**Survey of elastic constant C12, Debye temperature, maximum zone-centre phonon frequency without LO shift and minimum optical phonon frequency across crystals that contain chromium**

We consider 13 crystals that contain chromium. Their elastic constant C12, Debye temperature, maximum zone-centre phonon frequency without LO shift and minimum optical phonon frequency were computed in SevenNet at the SevenNet-l3i5 level and are listed below.

```
crystal            C12 (GPa)  elastic Debye temperature (K)  max. phonon at Γ, no LO shift (cm⁻¹)  min. optical phonon at Γ (cm⁻¹)
Hf3CrN4 (Pm-3m)        140.5                         420.01                                449.19                             -146
ZrCrN2 (P4/mmm)        190.6                         549.50                                461.36                             -182
Hf2Nb2CrC5 (R3m)       150.7                         583.11                                682.69                               77
ZrHfCrN3 (P3m1)        163.4                         387.07                                519.67                               96
TiCrC2 (R-3m)          171.7                         748.21                                640.91                              136
HfCr2CN2 (I4/mmm)      249.2                         602.12                                765.82                              113
TiCrN2 (P4/mmm)        170.6                         619.58                                444.88                              121
ZrCrN2 (P-3m1)          93.0                         517.71                                436.74                              135
Cr2Ga (I4/mmm)         140.3                         326.14                                309.78                              105
Cr3B2 (P4/mbm)         216.5                         757.85                                716.20                              136
CrFeCo6Si8 (R3)        138.9                         511.44                                436.48                              131
Cr2CoPb (Heusler)      113.7                         233.51                                214.24                               34
VCr2N3 (R32)           285.8                         863.90                                612.50                              201
```

A trend is visible. Crystals with a higher maximum zone-centre phonon frequency without LO shift mostly show a higher elastic constant C12. Hf2Nb2CrC5 is an exception. Its maximum zone-centre phonon frequency without LO shift is higher than that of ZrCrN2 (P4/mmm) (682.69 cm⁻¹ against 461.36 cm⁻¹). Yet its elastic constant C12, 150.7 GPa, is lower than that of ZrCrN2 (P4/mmm), 190.6 GPa. The maximum zone-centre phonon frequency without LO shift spans a range from 214.24 cm⁻¹ for Cr2CoPb to 765.82 cm⁻¹ for HfCr2CN2. The 3 crystals that contain carbon have a mean maximum zone-centre phonon frequency without LO shift of 696.47 cm⁻¹. For the others, the mean is 460.10 cm⁻¹. Compare TiCrN2 and ZrCrN2 (P-3m1). Their maximum zone-centre phonon frequency without LO shift is nearly the same, 444.88 cm⁻¹ and 436.74 cm⁻¹. Their elastic constant C12, however, differs clearly: 170.6 GPa and 93.0 GPa. A negative entry among the phonon frequencies marks an imaginary frequency. Its presence indicates that the structure, as given, is not stable.